**Table of band gaps for crystals that contain sulfur**

The band gaps shown here were obtained from PW91 calculations in FLEUR MaX-R8.1 for 8 crystals that contain sulfur. The crystal structures used here had been relaxed beforehand with rev-vdW-DF2. The column with the mean atomic mass was added from the formulas and was not an output of the calculations.

| crystal | structure | mean atomic mass (u) | band gap (eV) |
|---|---|---|---|
| Hg3SnS4 | P4/mmm | 106 | 0.000 |
| Ge2SeS | P2_1/m | 64 | 0.936 |
| Sn4Se3S | Pmm2 | 93 | 0.276 |
| Sc2Ge2S5 | P-3m1 | 44 | 0.941 |
| Al2Ge2S5 | P-3m1 | 40 | 0.000 |
| GeS | Pnma | 52 | 1.106 |
| Ge2Sb2S5 | P-3m1 | 61 | 0.381 |
| Ga2Ge2S5 | P-3m1 | 49 | 0.000 |

Sorting the crystals by mean atomic mass did not bring them into any recognisable order of band gap.